The table below gives the Debye temperature, minimum optical phonon frequency and shear modulus of 15 crystals of space group R-3m. All values come from PBE calculations carried out in SIESTA.

| crystal | elastic Debye temperature (K) | min. optical phonon at Γ (cm⁻¹) | shear modulus (GPa) |
|---|---|---|---|
| LiRhO2 | 435 | -182 | 47 |
| Na2Sn2O3 | 270 | -156 | 20 |
| Ge2SeS | 349 | -116 | 43 |
| BaSnS2 | 254 | 38 | 25 |
| Na6ZnGa2 | 193 | 42 | 7 |
| GaInSb2 | 160 | 61 | 13 |
| RbKH2 | 239 | 64 | 9 |
| CdSnS2 | 262 | 67 | 27 |
| MgZnSe2 | 352 | 71 | 43 |
| SrCdF4 | 317 | 84 | 28 |
| KYF4 | 373 | 85 | 28 |
| Ti2Al3 | 513 | 89 | 55 |
| Sc2Al2InN5 | 743 | 107 | 125 |
| ZnGeN2 | 617 | 117 | 111 |
| MgGeN2 | 803 | 215 | 145 |

The table shows a general tendency for the Debye temperature to rise as the shear modulus rises. Compare Ge2SeS with KYF4. The shear modulus of Ge2SeS is higher (43 GPa against 28 GPa), while its Debye temperature is lower (349 K against 373 K). Among these crystals, MgGeN2 has the highest shear modulus, 145 GPa, and Na6ZnGa2 the lowest, 7 GPa. We follow the usual convention and print imaginary phonon frequencies as negative values. Any such value tells us that the structure is unstable as it stands.